We calculated the maximum atomic spin moment and gap between filled and empty levels of 6 point defects in crystals that contain oxygen with r2SCAN+D4, using the unnamed code. The results are collected in the table. We took the crystal structures from an earlier relaxation with PBE.

```
crystal,crystal structure,defect,max. spin moment of an atom (μB),gap between filled and empty levels (eV)
GaInO3,R-3,"N-doped, cell of 40 atoms",0.6,1.32
KBrO3,R3m,"Br interstitial, cell of 46 atoms",0.4,1.25
Mg2ZnO3,Immm,6.67% As,0.3,0.47
CuAsH2O4,Pna2_1,"H vacancy (site 2 of 2), cell of 31 atoms",0.3,0.03
Al2GaInO6,Cm,25% Cd,0.1,0.00
Ca4BiPO,I4mm,"P vacancy, cell of 34 atoms",0.1,0.00
```

There is a tendency for the gap between filled and empty levels to be larger when the maximum atomic spin moment is larger.